**Calculated work function, mean nearest-neighbour distance and density of states near the Fermi level for films that contain carbon**

The work function, mean nearest-neighbour distance and density of states near the Fermi level of 7 films that contain carbon were computed in VASP 6.6.1 at the PBE level and are listed here.

| crystal | crystal structure | film | work function (eV) | mean nearest-neighbour distance (Å) | DOS within 0.2 eV of the Fermi level (states/eV per atom) |
|---|---|---|---|---|---|
| Si3GeC2(100) | I-4m2 | 9.8 Å | 4.5 | 1.965 | 0.1 |
| Ti2CN(10-10) | R-3m | 4.4 Å | 4.2 | 1.968 | 0.8 |
| VCrBC(110) | – | 8 Å, Cr at the surface | 4.8 | 2.013 | 0.7 |
| HfTiC2(11-20) | R-3m | 9.6 Å | 3.6 | 2.125 | 0.3 |
| HfTi2CN2(001) | Immm | 13.9 Å | 3.2 | 2.134 | 0.4 |
| Zr2SiC(010) | – | 8 Å, C at the surface | 2.9 | 2.152 | 0.4 |
| Hf5NbC6(010) | C2/m | 14.7 Å | 3.4 | 2.236 | 0.3 |

In most pairs, the crystal with the larger work function has the smaller mean nearest-neighbour distance. Compare VCrBC(110) with Si3GeC2(100): the work function is 4.8 eV against 4.5 eV, while the mean nearest-neighbour distance is 2.013 Å against 1.965 Å, so VCrBC(110) has the larger mean nearest-neighbour distance despite the larger work function. At 2.236 Å, the mean nearest-neighbour distance of Hf5NbC6(010) is the largest in the set, and at 1.965 Å, that of Si3GeC2(100) is the smallest.